The table below lists the work function, maximum atomic spin moment and density of states near the Fermi level of 6 films that contain cobalt, all calculated with PBE in SIESTA. Before these calculations, the structures were relaxed with a different method, LDA.

| crystal | crystal structure | film | work function (eV) | max. spin moment of an atom (μB) | DOS within 0.2 eV of the Fermi level (states/eV per atom) |
|---|---|---|---|---|---|
| MnCo2Si(110) | Heusler | 3.9 Å | 4.49 | 3.218 | 0.884 |
| FeCoNiPt(110) | P4mm | 7.3 Å | 4.65 | 3.085 | 0.994 |
| Fe2CoNi(110) | P4/mmm | 3.4 Å | 4.32 | 2.818 | 1.251 |
| Co4Cu(001) | Immm | 12.2 Å | 4.01 | 1.808 | 1.018 |
| CoNi2CuPt2(001) | – | 12 Å, Co at the surface | 5.17 | 1.780 | 1.230 |
| CoIr(11-20) | R-3m | 5.2 Å | 4.56 | 1.744 | 1.469 |

Of the crystals listed, CoIr(11-20) has the highest density of states near the Fermi level, 1.469 states/eV per atom, and MnCo2Si(110) the lowest, 0.884 states/eV per atom. On the whole, the maximum atomic spin moment is smaller where the density of states near the Fermi level is higher.

The trend does not hold for Fe2CoNi(110) and Co4Cu(001). With 1.251 states/eV per atom, Fe2CoNi(110) has the higher density of states near the Fermi level (against 1.018 states/eV per atom for Co4Cu(001)), but its maximum atomic spin moment is larger: 2.818 μB against 1.808 μB. Fe2CoNi(110) and CoNi2CuPt2(001) have nearly the same density of states near the Fermi level (1.251 states/eV per atom and 1.230 states/eV per atom), but clearly different values of maximum atomic spin moment, 2.818 μB and 1.780 μB.